# The density of states near the Fermi level and density of crystals that contain phosphorus

Below are calculated values for 6 crystals that contain phosphorus. The table gives the density of states near the Fermi level and density, computed with HSEsol in the unnamed code.

| crystal | structure | DOS within 0.2 eV of the Fermi level (states/eV per atom) | density (g/cm³) |
|---|---|---|---|
| Ga5As2PN2 | R3m | 0.05 | 5.4 |
| In5As2PN2 | R3m | 0.08 | 6.0 |
| GaNi5P | P4/mmm | 0.10 | 8.6 |
| GaPd5P | P4/mmm | 0.09 | 10.5 |
| GaRh5P | P4/mmm | 0.40 | 10.9 |
| GaAu5P | P4/mmm | 0.28 | 14.9 |

The density and the density of states near the Fermi level tend to rise together. A higher density usually comes with a higher density of states near the Fermi level. Compare GaPd5P with GaNi5P. The density is 10.5 g/cm³ for GaPd5P and 8.6 g/cm³ for GaNi5P. The density of states near the Fermi level is 0.09 states/eV per atom for GaPd5P and 0.10 states/eV per atom for GaNi5P, so it is lower for the crystal with the higher density.